### Computed ionisation energy and minimum direct gap: films that contain oxygen

The table lists ionisation energy and minimum direct gap for 7 films that contain oxygen, calculated with LDA in VASP.

```
crystal           crystal structure    film  ionisation energy (eV)  minimum direct gap (eV)
CsKO(110)              half-Heusler  11.7 Å                     2.5                    1.147
ScInCu2O4(010)                 C2/m   6.4 Å                     4.9                    1.002
La2AlGaO6(11-20)                R-3   8.1 Å                     6.5                    3.314
V2O5(010)                      Pmmn   5.8 Å                     6.6                    1.606
Al2O3(100)                     C2/m   5.7 Å                     7.3                    4.447
TiSiO4(010)                    Cmmm   9.4 Å                     7.7                    0.530
TiO2(100)                      Pbcn   9.0 Å                     8.1                    2.398
```

Al2O3(100) has the largest minimum direct gap in the table, 4.447 eV, and TiSiO4(010) the smallest, 0.530 eV. Sorting by the ionisation energy leaves the minimum direct gap without a clear pattern. A similar ionisation energy need not mean a similar minimum direct gap. La2AlGaO6(11-20) has 6.5 eV and 3.314 eV, V2O5(010) has 6.6 eV and 1.606 eV.